Summary of mean nearest-neighbour distance and band gap across crystals of space group Pm that contain phosphorus

This table holds mean nearest-neighbour distance and band gap of 10 crystals of space group Pm that contain phosphorus, each computed with PBEsol using GPAW.

```json
[
  {"crystal": "Na2PNO6", "mean nearest-neighbour distance (Å)": 1.560, "band gap (eV)": 3.08},
  {"crystal": "Cs2PNO6", "mean nearest-neighbour distance (Å)": 1.702, "band gap (eV)": 3.04},
  {"crystal": "Rb2PNO6", "mean nearest-neighbour distance (Å)": 1.664, "band gap (eV)": 3.01},
  {"crystal": "K2PNO6", "mean nearest-neighbour distance (Å)": 1.632, "band gap (eV)": 3.00},
  {"crystal": "Al4AsP3", "mean nearest-neighbour distance (Å)": 2.380, "band gap (eV)": 1.32},
  {"crystal": "Al2In2BiP3", "mean nearest-neighbour distance (Å)": 2.486, "band gap (eV)": 0.00},
  {"crystal": "Fe3NiP4", "mean nearest-neighbour distance (Å)": 2.205, "band gap (eV)": 0.00},
  {"crystal": "FeNiBP", "mean nearest-neighbour distance (Å)": 2.051, "band gap (eV)": 0.00},
  {"crystal": "Cr3Ru3P2", "mean nearest-neighbour distance (Å)": 2.335, "band gap (eV)": 0.00},
  {"crystal": "Ta2W3MoB2P2", "mean nearest-neighbour distance (Å)": 2.271, "band gap (eV)": 0.00}
]
```

Of the entries, 4 contain nitrogen. Their band gap averages 3.03 eV, that of the others 0.22 eV. In most cases a larger band gap comes with a smaller mean nearest-neighbour distance. Not every pair follows this. For Al4AsP3 the band gap is 1.32 eV, for Fe3NiP4 it is 0.00 eV, yet the mean nearest-neighbour distance of Al4AsP3, at 2.380 Å, is larger than the 2.205 Å of Fe3NiP4. PBEsol usually gives band gaps below the measured values. Some of these crystals exist only on paper, and the calculations do not tell which of them can be made.